For 14 crystals of three elements, the density, shear modulus, transverse speed of sound and Poisson's ratio were calculated with PET-MAD-S 1.6 using UPET. The results are collected in the following table.

<table>
<tr><th>crystal</th><th>structure</th><th>density (g/cm³)</th><th>shear modulus (GPa)</th><th>transverse speed of sound (km/s)</th><th>Poisson's ratio</th></tr>
<tr><td>Zr3NbB8</td><td>P6/mmm</td><td>6.259</td><td>190.41</td><td>5.5</td><td>0.1274</td></tr>
<tr><td>ScZrN2</td><td>R-3m</td><td>5.819</td><td>157.37</td><td>5.2</td><td>0.2023</td></tr>
<tr><td>ThBrN</td><td>P4/nmm</td><td>8.267</td><td>39.08</td><td>2.2</td><td>0.2036</td></tr>
<tr><td>BaSrSi12</td><td>Amm2</td><td>3.407</td><td>47.71</td><td>3.7</td><td>0.2242</td></tr>
<tr><td>SrCa3Mg8</td><td>P3m1</td><td>1.886</td><td>18.37</td><td>3.1</td><td>0.2269</td></tr>
<tr><td>Sr3CaS4</td><td>Pm-3m</td><td>3.362</td><td>36.16</td><td>3.3</td><td>0.2288</td></tr>
<tr><td>IrAsS</td><td>Pmn2_1</td><td>9.762</td><td>93.23</td><td>3.1</td><td>0.2449</td></tr>
<tr><td>Zr2Hf3N5</td><td>R-3m</td><td>11.044</td><td>130.66</td><td>3.4</td><td>0.2512</td></tr>
<tr><td>Zr3InN4</td><td>Pm-3m</td><td>7.482</td><td>115.78</td><td>3.9</td><td>0.2668</td></tr>
<tr><td>Mg5AlIn</td><td>C2/m</td><td>2.841</td><td>24.46</td><td>2.9</td><td>0.2681</td></tr>
<tr><td>Al4CuW</td><td>I4/mmm</td><td>5.592</td><td>53.92</td><td>3.1</td><td>0.2772</td></tr>
<tr><td>Nb2WMo</td><td>Cmm2</td><td>11.392</td><td>64.37</td><td>2.4</td><td>0.3168</td></tr>
<tr><td>Mo2SiC</td><td>R-3m</td><td>7.575</td><td>71.71</td><td>3.1</td><td>0.3447</td></tr>
<tr><td>H4NF</td><td>P6_3mc</td><td>1.021</td><td>5.19</td><td>2.3</td><td>0.4232</td></tr>
</table>

- Crystals with a higher shear modulus tend to have a higher density as well, although the relation is not strict.
- A counterexample is provided by Zr3NbB8 and Nb2WMo. The former has the higher shear modulus, 190.41 GPa as opposed to 64.37 GPa, but the lower density, 6.259 g/cm³ as opposed to 11.392 g/cm³.
- The 3 crystals that contain strontium have a mean density of 2.885 g/cm³, compared with 7.005 g/cm³ for the remaining ones.